Calculated band gap and electron affinity for films that contain indium

Below are 7 films that contain indium. Their band gap and electron affinity come from LDA calculations carried out in CP2K 2026.2. The geometries come from an earlier relaxation with r2SCAN.

| crystal | crystal structure | film | band gap (eV) | electron affinity (eV) |
|---|---|---|---|---|
| In2O3(010) | Pbcn | 8.3 Å | 0.332 | 6.4 |
| InAgSe2(11-20) | P3m1 | 8.6 Å | 0.666 | 4.9 |
| In5AsP3N(010) | Imm2 | 8.2 Å | 0.263 | 4.8 |
| AlInP2(100) | P-4m2 | 18.0 Å | 1.000 | 4.4 |
| In3P2N(11-20) | P3m1 | 3.9 Å | 1.552 | 4.1 |
| In5Sb3P2(100) | Imm2 | 8.9 Å | 0.893 | 4.1 |
| Al2In2BP5(010) | Cm | 3.8 Å | 1.769 | 4.1 |

Comparing any two crystals, the one with the larger band gap usually has the smaller electron affinity. The tendency does not hold for In2O3(010) and In5AsP3N(010). Although In2O3(010) has the larger band gap, 0.332 eV compared with 0.263 eV, its electron affinity of 6.4 eV is larger than the 4.8 eV of In5AsP3N(010).